We calculated the density, volume per atom and formation energy of 16 crystals that contain aluminium with LDA, using VASP, and list them in the following table. The mean atomic mass was obtained from the formula of each crystal, not calculated.

```
crystal	structure	mean atomic mass (u)	density (g/cm³)	volume per atom (Å³)	formation energy (eV/atom)
LuYAl2O6	I-42m	41.38	7.12	9.64	-3.718
AlBN2	P-62m	16.45	2.59	10.56	-1.167
YAlO3	R32	32.78	4.93	11.05	-3.541
Al7Co2Ni5	P2/m	42.87	6.30	11.30	-0.696
Ti2AlN	P6_3/mmc	34.18	4.50	12.62	-1.421
Al8Co3	C2/m	35.70	4.62	12.82	-0.300
La2AlBiO6	P4/mmm	60.98	7.55	13.42	-2.743
Ti2TaAl10W3	P4mm	68.63	7.63	14.94	-0.210
TiTaAl4	P2/m	56.12	6.08	15.34	-0.359
AlGaAsP	Pm	50.65	3.99	21.06	-0.443
Al2CdSe4	spinel	68.89	5.17	22.11	-0.785
AlInAsP	R3m	61.92	4.36	23.59	-0.334
AlIn2As2P	Cm	72.91	4.89	24.77	-0.304
Al3Sb2As	Imm2	66.56	4.17	26.53	-0.230
AlGa4InSb6	Pm	95.94	5.51	28.89	-0.101
Cs4VAlP4	I222	73.35	3.94	30.90	-0.562
```

The formation energy is highest for AlGa4InSb6, at −0.101 eV/atom, and lowest for LuYAl2O6, at −3.718 eV/atom. In most cases, the higher the formation energy, the larger the volume per atom. The trend does not hold for Ti2TaAl10W3 and Cs4VAlP4, among others: Ti2TaAl10W3 has the higher formation energy of the two (−0.210 eV/atom against −0.562 eV/atom) but a smaller volume per atom (14.94 Å³ against 30.90 Å³). The same kind of exception is seen for Al8Co3 relative to Al2CdSe4. The formation energy of Al8Co3 is higher at −0.300 eV/atom versus −0.785 eV/atom, yet its volume per atom of 12.82 Å³ is smaller than the 22.11 Å³ found for Al2CdSe4. For Al8Co3 and AlIn2As2P, the formation energy is almost the same, −0.300 eV/atom and −0.304 eV/atom, whereas the volume per atom is clearly different, 12.82 Å³ and 24.77 Å³.

With LDA, calculated volumes are usually a little too small. The densities are correspondingly a little too high.